### Maximum zone-centre phonon frequency without LO shift, formation energy and minimum optical phonon frequency for a set of crystals that contain germanium

For 12 crystals that contain germanium, the maximum zone-centre phonon frequency without LO shift, formation energy and minimum optical phonon frequency were calculated with PET-OMAD-S in UPET 0.3.1 and collected in the table below. The mean atomic mass was worked out from the formula and was not part of the computed results.

| crystal | max. phonon at Γ, no LO shift (cm⁻¹) | formation energy (eV/atom) | min. optical phonon at Γ (cm⁻¹) | mean atomic mass (u) |
|---|---|---|---|---|
| SiGeAs8C4 (P-43m) | 1093 | 1.7530 | -168 | 53 |
| Cs2Ge2Br3Cl3 (P-4m2) | 190 | -1.3087 | -136 | 76 |
| Ca2Ge2Te3Se3 (Cm) | 209 | -0.6746 | -45 | 85 |
| ZrSi6Ge2C5 (R3m) | 873 | 0.1097 | 12 | 33 |
| Ge3Sn2Te4Se (Cm) | 164 | -0.1897 | 39 | 104 |
| Ge4SnC (I-4m2) | 491 | 0.4548 | 54 | 70 |
| HfTi3Si2Ge2 (Pmm2) | 353 | -0.5441 | 56 | 65 |
| Ge2C (P-3m1) | 655 | 1.2330 | 81 | 52 |
| Si8GeC (Imm2) | 570 | 0.1498 | 91 | 31 |
| W2Si3Ge (Cmmm) | 406 | -0.3238 | 109 | 87 |
| TiVSi2Ge2 (F222) | 421 | -0.4770 | 130 | 50 |
| W4Si3Ge5 (Imm2) | 354 | -0.1681 | 131 | 99 |

The formation energy was highest for SiGeAs8C4 and lowest for Cs2Ge2Br3Cl3, with values of 1.7530 eV/atom and -1.3087 eV/atom. In most pairs of crystals, the one with the higher maximum zone-centre phonon frequency without LO shift also had the higher formation energy.

Not every pair followed it. HfTi3Si2Ge2 had a higher maximum zone-centre phonon frequency without LO shift than Ge3Sn2Te4Se (353 cm⁻¹ against 164 cm⁻¹), but a formation energy of -0.5441 eV/atom, which was lower than the -0.1897 eV/atom of Ge3Sn2Te4Se. The 5 crystals that contain carbon averaged 0.7401 eV/atom in formation energy, while all other crystals averaged -0.5266 eV/atom. Imaginary phonon frequencies were listed in the table as negative numbers. Where one appeared, the structure was not stable in the form given. Calculations of this kind do not show whether a crystal can be made, and some of the crystals here exist only on paper.